Crystals of space group P4_322 and their computed volume per atom and lattice parameter c

The table below lists volume per atom and lattice parameter c for 19 crystals of space group P4_322, all calculated with PBE+U in VASP.

<table>
<tr><th>crystal</th><th>volume per atom (Å³)</th><th>c (Å)</th></tr>
<tr><td>VHgSbO4</td><td>16.79</td><td>9.369</td></tr>
<tr><td>NaVSbO4</td><td>13.29</td><td>9.023</td></tr>
<tr><td>ZrMn2O4</td><td>13.17</td><td>8.988</td></tr>
<tr><td>NbNiAgO4</td><td>12.90</td><td>8.976</td></tr>
<tr><td>VCd2O4</td><td>13.41</td><td>8.913</td></tr>
<tr><td>ZnCrHgO4</td><td>12.42</td><td>8.873</td></tr>
<tr><td>NaTaNiO4</td><td>12.24</td><td>8.810</td></tr>
<tr><td>TaCrAgO4</td><td>13.75</td><td>8.784</td></tr>
<tr><td>NaNbMnO4</td><td>13.17</td><td>8.754</td></tr>
<tr><td>LiMnSbO4</td><td>12.17</td><td>8.723</td></tr>
<tr><td>NbCoAgO4</td><td>13.00</td><td>8.710</td></tr>
<tr><td>LiVCdO4</td><td>11.96</td><td>8.656</td></tr>
<tr><td>LiNbMnO4</td><td>12.14</td><td>8.638</td></tr>
<tr><td>VZnCdO4</td><td>12.14</td><td>8.629</td></tr>
<tr><td>Li2MnF4</td><td>11.40</td><td>8.553</td></tr>
<tr><td>LiTaCoO4</td><td>11.45</td><td>8.482</td></tr>
<tr><td>LiNbFeO4</td><td>11.82</td><td>8.338</td></tr>
<tr><td>LiCrIrO4</td><td>10.73</td><td>8.310</td></tr>
<tr><td>MnZnNiO4</td><td>10.74</td><td>8.192</td></tr>
</table>

For the volume per atom, the extremes are VHgSbO4 (16.79 Å³) and LiCrIrO4 (10.73 Å³). There is a clear tendency in the table for a larger lattice parameter c to come with a larger volume per atom.

The tendency does not hold for NbNiAgO4 compared with TaCrAgO4. Although the lattice parameter c of NbNiAgO4 is larger, at 8.976 Å against 8.784 Å, its volume per atom of 12.90 Å³ is smaller than the 13.75 Å³ of TaCrAgO4. NaNbMnO4 and ZnCrHgO4 form one more exception. Although ZnCrHgO4 has the larger lattice parameter c (8.873 Å, compared with 8.754 Å for NaNbMnO4), the volume per atom of ZnCrHgO4 is smaller, at 12.42 Å³ against 13.17 Å³. Taking the 3 crystals that contain antimony on their own gives a mean volume per atom of 14.08 Å³, against 12.28 Å³ for the others.